### Computed band gap, net spin moment per atom and mean nearest-neighbour distance, single layers

The data set covers 11 single layers. Their band gap, net spin moment per atom and mean nearest-neighbour distance are computed values, from r2SCAN calculations run in VASP.

| crystal | band gap (eV) | net moment per atom (μB) | mean nearest-neighbour distance (Å) |
|---|---|---|---|
| MnI2 | 2.16 | 1.67 | 2.92 |
| FeI2 | 0.00 | 1.33 | 2.83 |
| CrI3 | 1.46 | 0.75 | 2.74 |
| CrTe2 | 0.00 | 0.85 | 2.71 |
| MnBr2 | 2.68 | 1.67 | 2.70 |
| CoBr2 | 1.51 | 1.00 | 2.59 |
| MnCl2 | 2.94 | 1.67 | 2.54 |
| Hf2V2Te3SeS4 | 0.00 | 0.21 | 2.53 |
| Cr2I2Br3Cl | 1.73 | 0.75 | 2.51 |
| HfVSe2S2 | 0.00 | 0.18 | 2.48 |
| MnF2 | 3.08 | 1.67 | 2.13 |

Sorting the table by band gap shows that the net spin moment per atom is mostly larger where the band gap is larger, though not in every case. Cr2I2Br3Cl and FeI2 go against this tendency. The band gap of Cr2I2Br3Cl is larger (1.73 eV compared with 0.00 eV), but its net spin moment per atom, at 0.75 μB, is smaller than the 1.33 μB of FeI2. Averaged over the 4 entries that contain manganese, the net spin moment per atom is 1.67 μB, compared with 0.72 μB for the rest.